# Films with (11-20) faces: calculated band gap and ionisation energy

The table below lists the band gap and ionisation energy of 14 films with (11-20) faces, which I calculated with PBEsol+D3(BJ) in SIESTA.

\begin{tabular}{lrrrr}
\hline
crystal & crystal structure & film & band gap (eV) & ionisation energy (eV) \\
\hline
In2S3(11-20) & R-3c & 6.6 Å & 0.8 & 6.0 \\
LaAgF4(11-20) & R-3m & 4.1 Å & 3.7 & 6.7 \\
KBiS2(11-20) & R-3m & 6.2 Å & 0.8 & 4.2 \\
CdZnS2(11-20) & P3m1 & 3.9 Å & 3.0 & 6.4 \\
Zn3Cd2S5(11-20) & R3m & 5.9 Å & 2.5 & 6.2 \\
AlInP2(11-20) & R3m & 4.0 Å & 1.9 & 5.6 \\
MgZnO2(11-20) & P3m1 & 8.2 Å & 2.2 & 5.6 \\
Cd2HgS3(11-20) & P3m1 & 8.3 Å & 1.5 & 5.8 \\
MgHgS2(11-20) & R3m & 6.1 Å & 2.0 & 5.8 \\
CdS(11-20) & wurtzite & 8.3 Å & 2.1 & 6.1 \\
Sr2IN(11-20) & R-3m & 4.0 Å & 1.6 & 2.5 \\
ZnCdSe2(11-20) & R3m & 4.1 Å & 2.4 & 5.8 \\
Zn2AsBr(11-20) & R3m & 8.1 Å & 1.4 & 5.2 \\
RbLaF4(11-20) & R-3m & 4.2 Å & 6.4 & 7.0 \\
\hline
\end{tabular}

Crystals with a higher ionisation energy mostly had a larger band gap as well. In2S3(11-20) and AlInP2(11-20) did not fit this. The ionisation energy of In2S3(11-20) was higher (6.0 eV against 5.6 eV), but its band gap was smaller, 0.8 eV against 1.9 eV. Of all the crystals in the table, RbLaF4(11-20) came out with the highest ionisation energy, 7.0 eV, while Sr2IN(11-20) came out with the lowest ionisation energy, 2.5 eV.